## Results for crystals of space group Pmmm: lattice parameter c, density, volume per atom and lattice parameter b

For 7 crystals of space group Pmmm, the lattice parameter c, density, volume per atom and lattice parameter b were calculated with LDA+U using SIESTA and are given below.

| crystal | c (Å) | density (g/cm³) | volume per atom (Å³) | b (Å) |
|---|---|---|---|---|
| BaSrTiSnO6 | 5.662 | 6.321 | 12.81 | 5.641 |
| SrTiSnPbO6 | 5.623 | 7.351 | 12.59 | 5.608 |
| SrCaTiSnO6 | 5.575 | 5.288 | 12.26 | 5.562 |
| ZrHfTi6O16 | 6.562 | 5.202 | 10.81 | 6.513 |
| SnSiO4 | 6.432 | 5.804 | 10.05 | 6.318 |
| TiSi2SnO8 | 6.360 | 5.064 | 9.58 | 6.283 |
| TiSiO4 | 6.244 | 4.269 | 9.07 | 6.208 |

The order by lattice parameter c and the order by lattice parameter b coincide for every crystal in the table.